I calculated the volume per atom and density of 12 crystals of space group Pnma with PBE in VASP 6.6.1, and the table below lists the results. Mean atomic masses follow from the formulas alone.

| crystal | mean atomic mass (u) | volume per atom (Å³) | density (g/cm³) |
|---|---|---|---|
| BeS | 21 | 16.13 | 2.1 |
| Al | 27 | 17.87 | 2.5 |
| CsGaH4 | 34 | 21.04 | 2.7 |
| Sc | 45 | 24.69 | 3.0 |
| GaSi | 49 | 17.83 | 4.6 |
| RuP | 66 | 13.55 | 8.1 |
| BeTe | 68 | 25.66 | 4.4 |
| BaH | 69 | 28.11 | 4.1 |
| In | 115 | 28.41 | 6.7 |
| Sb | 122 | 31.39 | 6.4 |
| ZrBiBr | 127 | 29.78 | 7.1 |
| Te | 128 | 31.81 | 6.7 |

Crystals with a higher mean atomic mass mostly have a larger volume per atom as well, though not in every case. One exception is RuP: its mean atomic mass is higher than that of Al (66 u against 27 u), yet its volume per atom is smaller (13.55 Å³ against 17.87 Å³). The same kind of break shows up for GaSi and CsGaH4. With 49 u, GaSi has a higher mean atomic mass than CsGaH4 with 34 u, but GaSi ends up with the smaller volume per atom, 17.83 Å³ versus 21.04 Å³.